Below are 11 crystals that contain gold. We calculated their density of states near the Fermi level, mean nearest-neighbour distance and formation energy with LDA, using VASP 6.6.1.

| crystal | DOS within 0.2 eV of the Fermi level (states/eV per atom) | mean nearest-neighbour distance (Å) | formation energy (eV/atom) |
|---|---|---|---|
| Zr3Au (Pm-3n) | 1.1 | 2.78 | -0.4177 |
| AuSn4 (Ccce) | 0.4 | 2.84 | -0.1199 |
| InAuSb2 (R3m) | 0.6 | 2.68 | 0.0930 |
| ZnAu3 (R-3m) | 0.3 | 2.71 | -0.0885 |
| Cu3Au (P6_3/mmc) | 0.3 | 2.54 | -0.0376 |
| CoAuPb4 (I422) | 0.8 | 2.90 | 0.1298 |
| Ag2AuSn (Heusler) | 0.3 | 2.85 | -0.0062 |
| NiAuPdSn (P3m1) | 0.5 | 2.48 | -0.0714 |
| ZnAu (R-3m) | 0.3 | 2.70 | -0.1358 |
| Cu3AuAs2 (P-4m2) | 0.3 | 2.46 | 0.0938 |
| Au2ICl (R-3m) | 0.4 | 2.79 | -0.0028 |

In this table, formation energy and density of states near the Fermi level show no clear relation. Zr3Au has the lowest formation energy of all entries. CoAuPb4 has the highest formation energy.